Calculated lattice parameter a and elastic constant C44 for crystals of the CsCl type

SevenNet-l3i5 calculations in SevenNet gave the lattice parameter a and elastic constant C44 listed here for 11 crystals of the CsCl type. The mean atomic mass was not calculated but followed from the formula.

```
crystal,a (Å),mean atomic mass (u),C44 (GPa)
LiMg,3.430,15.62,12.97
AlCo,2.854,42.96,115.86
TiCu,3.079,55.71,56.50
AlRh,3.006,64.95,89.93
AlPd,3.076,66.70,38.62
GaRu,3.035,85.40,26.72
ZnPd,3.072,85.90,39.35
NbMo,3.244,94.43,37.74
AlIr,3.017,109.60,90.15
ScPt,3.306,120.02,36.28
HfCu,3.235,121.02,48.31
```

In most pairs of crystals, the one with the larger lattice parameter a had the lower elastic constant C44. Against this tendency, HfCu had a larger lattice parameter a than GaRu (3.235 Å and 3.035 Å) but a higher elastic constant C44 (48.31 GPa and 26.72 GPa).